For 11 point defects in crystals that contain tungsten I ran PBE+D3(BJ) calculations in the unnamed plane-wave code. The table gives the resulting outward shift of the neighbours, defect formation energy, maximum gap near the Fermi level and maximum shift of a host atom.

| crystal | crystal structure | defect | mean outward shift of neighbours (Å) | defect formation energy (eV) | max. gap near the Fermi level (eV) | max. shift of a host atom (Å) |
|---|---|---|---|---|---|---|
| W4SeS7 | P3m1 | S-on-Se antisite, cell of 48 atoms | -0.02 | -0.685 | 0.80 | 0.022 |
| WSeS | P3m1 | S-on-Se antisite (site 4 of 4), cell of 36 atoms | -0.03 | -0.651 | 0.64 | 0.031 |
| W2Mo2Se7S | Cm | S-on-Se antisite (site 5 of 7), cell of 24 atoms | -0.02 | -0.509 | 0.79 | 0.024 |
| WMoS4 | Pm | W-on-Mo antisite, cell of 36 atoms | 0.00 | 0.177 | 0.92 | 0.006 |
| WMoSe3S | Cm | W-on-Mo antisite (next to 3 S and 3 Se), cell of 24 atoms | 0.00 | 0.270 | 0.83 | 0.006 |
| WMoSeS3 | P3m1 | Se-on-S antisite (site 2 of 3), cell of 24 atoms | 0.02 | 0.469 | 0.71 | 0.026 |
| W2SeS3 | P3m1 | Se vacancy, cell of 23 atoms | -0.06 | 2.778 | 0.44 | 0.081 |
| WMo3Se6S2 | P3m1 | Se vacancy (site 4 of 6), cell of 35 atoms | -0.03 | 2.949 | 0.38 | 0.038 |
| WMo3Se8 | P-6m2 | Se vacancy (site 4 of 4), cell of 47 atoms | -0.05 | 3.170 | 0.26 | 0.056 |
| W3MoS8 | Pmm2 | S vacancy (site 4 of 4), cell of 23 atoms | -0.04 | 3.481 | 0.43 | 0.051 |
| WMoSe2S2 | Cm | W vacancy, cell of 35 atoms | -0.02 | 6.008 | 0.43 | 0.106 |

Crystals with a larger maximum shift of a host atom mostly have a smaller maximum gap near the Fermi level. One exception: the Se vacancy in W2SeS3 has a larger maximum shift of a host atom than the Se vacancy in WMo3Se6S2, 0.081 Å against 0.038 Å, but its maximum gap near the Fermi level is larger, 0.44 eV against 0.38 eV. The W-on-Mo antisite in WMoS4 has the largest maximum gap near the Fermi level in the table, 0.92 eV. The Se vacancy in WMo3Se8 has the smallest, 0.26 eV.

I treat the defects as neutral and take the pure elements as the source and sink of atoms.